# Point defects in crystals that contain lanthanum and their calculated maximum atomic spin moment, gap between filled and empty levels and substitution energy

For 8 point defects in crystals that contain lanthanum, the maximum atomic spin moment, gap between filled and empty levels and substitution energy given in the table were obtained from PBE calculations performed with the unnamed plane-wave code.

```
crystal	crystal structure	defect	max. spin moment of an atom (μB)	gap between filled and empty levels (eV)	substitution energy (eV)
LaNbO4	I4_1/a	Sn-doped, cell of 24 atoms	0.11	0.00	6.6
LaGd3O6	Pm	As-doped, cell of 30 atoms	6.80	0.24	5.9
La2O3	P-3m1	N-doped, cell of 30 atoms	0.58	0.00	5.7
LaHf2AgO6	Pmn2_1	N-doped, cell of 40 atoms	0.37	0.44	4.9
LaYGeO5	Pc	N-doped, cell of 32 atoms	0.54	1.09	4.8
NaLaSeO	R3m	As-doped, cell of 52 atoms	0.36	0.00	2.8
Cs3La3Si2I4	Cc	Hf-doped, cell of 24 atoms	0.14	0.24	2.3
La2Ti2O7	Fd-3m	Ce-doped, cell of 44 atoms	0.77	0.00	0.3
```

No systematic connection between the substitution energy and the maximum atomic spin moment is apparent in these data. The substitution energy ranges from 0.3 eV for Ce-doped La2Ti2O7 to 6.6 eV for Sn-doped LaNbO4. All defects are neutral, and their energies refer to atoms exchanged with the pure elements.